## Lattice thermal conductivity at 300 K, elastic constant C11 and Debye temperature of crystals of four elements

What follows is a table of lattice thermal conductivity at 300 K, elastic constant C11 and Debye temperature for 6 crystals of four elements, computed with PET-OMAD-S in UPET. Mean atomic masses are taken from the formulas rather than calculated.

| crystal | mean atomic mass (u) | lattice thermal conductivity at 300 K (W/(m K)) | C11 (GPa) | elastic Debye temperature (K) |
|---|---|---|---|---|
| Mg2BeCd2Te5 (R3m) | 92 | 3.5 | 59 | 178.3 |
| Mg2Zn2TeS3 (P3m1) | 50 | 4.8 | 82 | 278.9 |
| Mg2Zn2CdS5 (I-4m2) | 45 | 10.0 | 102 | 302.5 |
| GaIn3Cd2O8 (R-3m) | 55 | 11.0 | 210 | 338.7 |
| Mg3ZnSi2O8 (R-3m) | 23 | 12.4 | 316 | 763.7 |
| Sc3GaInN5 (R3m) | 39 | 7.1 | 369 | 609.7 |

The highest elastic constant C11 in the table belongs to Sc3GaInN5 at 369 GPa, and the lowest to Mg2BeCd2Te5 at 59 GPa. Crystals with a higher elastic constant C11 mostly have a higher Debye temperature as well, though not in every case. Against the tendency, Sc3GaInN5 and Mg3ZnSi2O8 stand the other way round in Debye temperature: Sc3GaInN5 has the higher elastic constant C11 (369 GPa vs. 316 GPa), but a Debye temperature of 609.7 K, which is lower than 763.7 K. If you take the 3 crystals that contain cadmium, their elastic constant C11 averages 124 GPa, while the rest come to 256 GPa. Calculations like these do not show whether all of these crystals can actually be made, and some exist only on paper.